Calculated values of effective electron mass, minimum direct gap and mean nearest-neighbour distance for crystals of space group P6_222

For 7 crystals of space group P6_222, the effective electron mass, minimum direct gap and mean nearest-neighbour distance were calculated with PBE using VASP, and the results are given in the table.

| crystal | electron mass (mₑ) | minimum direct gap (eV) | mean nearest-neighbour distance (Å) |
|---|---|---|---|
| CO2 | 1.246 | 6.1 | 1.398 |
| SiO2 | 0.519 | 5.7 | 1.623 |
| TiO2 | 1.201 | 3.4 | 1.822 |
| SiS2 | 0.310 | 1.9 | 2.156 |
| SnO2 | 0.355 | 1.9 | 1.951 |
| GeS2 | 0.173 | 0.8 | 2.270 |
| SiSe2 | 0.163 | 0.8 | 2.325 |

An inverse relation between mean nearest-neighbour distance and minimum direct gap is seen: the crystals with a larger mean nearest-neighbour distance mostly show a smaller minimum direct gap.